# Table of crystals that contain cerium with elastic constant C12, elastic constant C13 and volume per atom

Each row of the table is one of 10 crystals that contain cerium. The columns give the elastic constant C12, elastic constant C13 and volume per atom. These are results of MACE-MPA-0 calculations in MACE 0.3.16.

```
crystal             C12 (GPa)  C13 (GPa)  volume per atom (Å³)
CeLu2H9 (P-3m1)          61.4         40                  8.36
LaCeH6 (R-3m)            41.6         23                 10.32
Ce2CoO4 (I4/mmm)         51.6        111                 13.27
CeYIr6B4 (P6/mmm)       144.5        191                 13.59
Ce2AlBiO6 (P4/mmm)      156.9         75                 13.97
CeLuO3 (P3m1)           140.7         80                 14.13
Li2CeP2 (P4/nmm)         11.4         34                 17.13
Ce2CuS4 (I4/mmm)         28.7         40                 20.84
CeTi2Ge2Sb (P4mm)        62.0         36                 21.38
LaCeCl6 (P-6)            19.4         31                 27.03
```

The highest elastic constant C13 in the table belongs to CeYIr6B4, at 191 GPa. The lowest belongs to LaCeH6, at 23 GPa. As a rule, a higher elastic constant C12 goes with a higher elastic constant C13 in this table. Compare LaCeH6 with Li2CeP2. LaCeH6 has an elastic constant C12 of 41.6 GPa, Li2CeP2 one of 11.4 GPa. Still, LaCeH6 has a lower elastic constant C13, with 23 GPa against 34 GPa.